## Results for bismuth-doped crystals that contain titanium: substitution energy, distance to the site's neighbours and density of states near the Fermi level

Below are calculated values of the substitution energy, distance to the site's neighbours and density of states near the Fermi level for 6 bismuth-doped crystals that contain titanium. The method is HSE06, and the program is the unnamed code.

| crystal | crystal structure | defect | substitution energy (eV) | mean distance to neighbours (Å) | DOS within 0.4 eV of the Fermi level (states/eV per atom) |
|---|---|---|---|---|---|
| Ti | P6/mmm | Bi-doped, cell of 36 atoms | 0.290 | 2.93 | 0.671 |
| Ti5Sn3 | P6_3/mcm | Bi-doped, cell of 32 atoms | 0.578 | 2.95 | 0.527 |
| Zr3Ti3SiGe2 | P-62m | Bi-doped, cell of 54 atoms | 1.102 | 2.90 | 0.435 |
| Ti2AlN | P6_3/mmc | Bi-doped, cell of 32 atoms | 5.592 | 2.69 | 0.339 |
| TiSi2 | Fddd | Bi-doped, cell of 36 atoms | 6.418 | 2.91 | 0.295 |
| HfTi4N4 | I4/m | Bi-doped, cell of 36 atoms | 8.499 | 2.43 | 0.329 |

As a tendency, the density of states near the Fermi level is lower in crystals whose substitution energy is higher. This does not hold for every pair. Compare Bi-doped HfTi4N4 with Bi-doped TiSi2. The substitution energy is higher for Bi-doped HfTi4N4 (8.499 eV) than for Bi-doped TiSi2 (6.418 eV). Still, the density of states near the Fermi level of Bi-doped HfTi4N4 is higher, at 0.329 states/eV per atom against 0.295 states/eV per atom.